### Results for crystals of space group Fd-3m: formation energy, density and volume per atom

Using SevenNet 0.13.0 with SevenNet-0, we computed formation energy, density and volume per atom for 17 crystals of space group Fd-3m. The values follow. The column of mean atomic mass needs no calculation, since the formula fixes it.

<table>
<tr><th>crystal</th><th>formation energy (eV/atom)</th><th>mean atomic mass (u)</th><th>density (g/cm³)</th><th>volume per atom (Å³)</th></tr>
<tr><td>Pb2Sb2O7</td><td>−1.35</td><td>69.99</td><td>7.999</td><td>14.529</td></tr>
<tr><td>Pb2As2O7</td><td>−1.05</td><td>61.48</td><td>7.824</td><td>13.047</td></tr>
<tr><td>Pb2P2O7</td><td>−1.10</td><td>53.49</td><td>7.631</td><td>11.639</td></tr>
<tr><td>Y2Hf2O7</td><td>−3.59</td><td>58.80</td><td>7.371</td><td>13.246</td></tr>
<tr><td>Ge3N4</td><td>−0.01</td><td>39.13</td><td>6.325</td><td>10.274</td></tr>
<tr><td>CsW2Se6</td><td>−0.28</td><td>108.27</td><td>5.796</td><td>31.019</td></tr>
<tr><td>V2C</td><td>−0.46</td><td>37.96</td><td>5.772</td><td>10.923</td></tr>
<tr><td>Si2Sb2O7</td><td>−1.81</td><td>37.43</td><td>5.766</td><td>10.778</td></tr>
<tr><td>TiCrC2</td><td>−0.44</td><td>30.97</td><td>5.580</td><td>9.216</td></tr>
<tr><td>Ge3As4</td><td>0.09</td><td>73.94</td><td>5.336</td><td>23.009</td></tr>
<tr><td>CsMo2Se6</td><td>−0.40</td><td>88.74</td><td>4.697</td><td>31.371</td></tr>
<tr><td>NaSn2</td><td>−0.04</td><td>86.80</td><td>4.682</td><td>30.788</td></tr>
<tr><td>Cu3S4</td><td>−0.05</td><td>45.55</td><td>4.563</td><td>16.578</td></tr>
<tr><td>Ti2C</td><td>−0.72</td><td>35.91</td><td>4.447</td><td>13.410</td></tr>
<tr><td>LiGa</td><td>−0.32</td><td>38.33</td><td>4.134</td><td>15.396</td></tr>
<tr><td>Si3N4</td><td>−0.98</td><td>20.04</td><td>3.942</td><td>8.443</td></tr>
<tr><td>LiAl</td><td>−0.18</td><td>16.96</td><td>1.751</td><td>16.087</td></tr>
</table>

Where the volume per atom is larger, the mean atomic mass is usually higher too. One case against the tendency is LiAl versus Ge3N4: volume per atom 16.087 Å³ against 10.274 Å³, but mean atomic mass 16.96 u against 39.13 u, so the mean atomic mass of LiAl is lower.